### Calculated mean nearest-neighbour distance and surface energy of films that contain arsenic

For this exercise we took 15 films that contain arsenic and calculated their mean nearest-neighbour distance and surface energy with PET-OMAD-S, using UPET. The results are in the table.

```
crystal          crystal structure    film  mean nearest-neighbour distance (Å)  surface energy (J/m²)
CsCd4As3(11-20)               R-3m   6.7 Å                                 2.77                   0.41
SrPd2As2(100)               P4/nmm   6.7 Å                                 2.62                   0.76
In2AgAsSe2(100)              I-4m2   4.3 Å                                 2.55                   0.36
AlIn2As3(100)                I-4m2  10.5 Å                                 2.54                   0.59
AlGaBiAs(11-20)                R3m   8.6 Å                                 2.53                   0.39
Ga3Sb2As(11-20)               P3m1   4.3 Å                                 2.51                   0.46
Ga3SbAs2(11-20)               P3m1   8.2 Å                                 2.48                   0.54
AlAs(11-20)               wurtzite  10.0 Å                                 2.43                   0.72
ZnSiBiAs(11-20)                R3m   4.2 Å                                 2.40                   0.50
Zn2AsBr(11-20)                 R3m   8.1 Å                                 2.39                   0.20
Al3As2P(11-20)                P3m1   7.9 Å                                 2.39                   0.84
Al2AsP(010)                     Cm  11.9 Å                                 2.37                   0.89
Cu2AsBr(11-20)                P3m1   8.9 Å                                 2.34                   0.02
MgBe2As2(11-20)              P-3m1   3.8 Å                                 2.30                   0.69
In2AsN(11-20)                  R3m   3.9 Å                                 2.21                   0.38
```

We also compared the surface energy with the mean nearest-neighbour distance, but in this table the two showed no clear relation. Looking down the surface energy column, we found the largest value for Al2AsP(010) (0.89 J/m²) and the smallest for Cu2AsBr(11-20) (0.02 J/m²). We split the table into two groups. The 5 crystals that contain aluminium had a mean surface energy of 0.69 J/m², and the rest had a mean of 0.43 J/m².